For each of 20 crystals that contain sodium, the table gives the minimum direct gap, density and mean nearest-neighbour distance, computed with PBE using the VASP code.

```
crystal,structure,minimum direct gap (eV),density (g/cm³),mean nearest-neighbour distance (Å)
Na3P,P6_3/mmc,0.42,1.76,2.89
KNaCl2,P-3m1,4.91,2.01,2.97
NaHO,Pbcm,3.33,2.20,1.44
NaLiSO4,P6_3,4.97,2.22,1.68
Na2CaOF2,P4/mmm,2.15,2.27,2.30
K4NaAgCl6,Cmmm,3.52,2.37,2.90
Na2BrCl,R-3m,4.17,2.67,2.90
K2Na2GeSe4,Fddd,1.46,2.98,2.71
NaLiICl,P4/mmm,4.47,3.06,2.89
Na2ZnSiO4,Pc,3.33,3.24,1.86
NaCuO,I4/mmm,1.39,3.62,2.03
Rb2NaYF6,Fm-3m,6.49,3.62,2.39
Na2ZnSe2,Ibam,1.80,3.65,2.68
BaNaGaF6,P312,6.02,3.77,2.06
NaGeN,P6_3mc,1.78,4.15,2.18
Cs2NaBiI6,Fm-3m,2.37,4.26,3.36
Na3AuBr4,I4/mmm,1.97,4.56,2.92
NaMnAs,P4/nmm,0.55,4.58,2.61
NaSr3BiO6,R-3c,1.96,5.62,2.27
NaLiTa2O6,P4/mmm,2.41,6.47,2.15
```

Plotting the density against the minimum direct gap for these crystals would give a scatter with no clear trend. Although Cs2NaBiI6 and NaLiTa2O6 barely differ in minimum direct gap (2.37 eV and 2.41 eV), their density is clearly different (4.26 g/cm³ and 6.47 g/cm³).